# Band gap and effective hole mass of crystals of space group C2/m that contain oxygen

Here we collect 9 crystals of space group C2/m that contain oxygen. For each, the band gap and effective hole mass were calculated with PBEsol, using Quantum ESPRESSO.

```
crystal    band gap (eV)  hole mass (mₑ)
MgSiO3               4.6             2.5
Y2AlCu3O6            2.3             2.5
LiCrO2               1.2             2.2
ZrHf2TiO8            2.5             2.2
Hf2Ti3O10            1.5             0.7
Y6TaNbO14            3.0             1.8
Li2ZnGeO4            2.6             1.4
Zr2HfTiO8            2.5             2.1
LiNbO3               3.6             1.5
```

For this set of crystals, the band gap and the effective hole mass vary without any clear link between them. The largest band gap in the table belongs to MgSiO3 (4.6 eV). The smallest band gap belongs to LiCrO2 (1.2 eV). As a rule, band gaps from PBEsol come out smaller than those found by measurement.